Computed formation energy, mean nearest-neighbour distance and density for a set of crystals of space group Cm that contain nitrogen

The table below lists the formation energy, mean nearest-neighbour distance and density of 8 crystals of space group Cm that contain nitrogen. All values were calculated with PBEsol using Quantum ESPRESSO.

| crystal | formation energy (eV/atom) | mean nearest-neighbour distance (Å) | density (g/cm³) |
|---|---|---|---|
| AlB2PN2 | −0.68 | 1.6023 | 2.477 |
| AlGaPN | −0.56 | 2.0538 | 3.930 |
| Sc2AlGa3P3N3 | −0.86 | 2.0591 | 4.011 |
| Al3Ga3PN5 | −0.78 | 1.9449 | 4.413 |
| YScAlN3 | −1.61 | 2.1809 | 4.976 |
| AlGa2InPN3 | −0.39 | 2.0205 | 5.210 |
| In4SbP2N | −0.01 | 2.3985 | 5.595 |
| Al3Ga2In3N8 | −0.66 | 1.9420 | 5.622 |

No clear connection between the mean nearest-neighbour distance and the density can be seen among the crystals listed. Of all the crystals listed, In4SbP2N has the largest mean nearest-neighbour distance, at 2.3985 Å. The smallest mean nearest-neighbour distance belongs to AlB2PN2, at 1.6023 Å.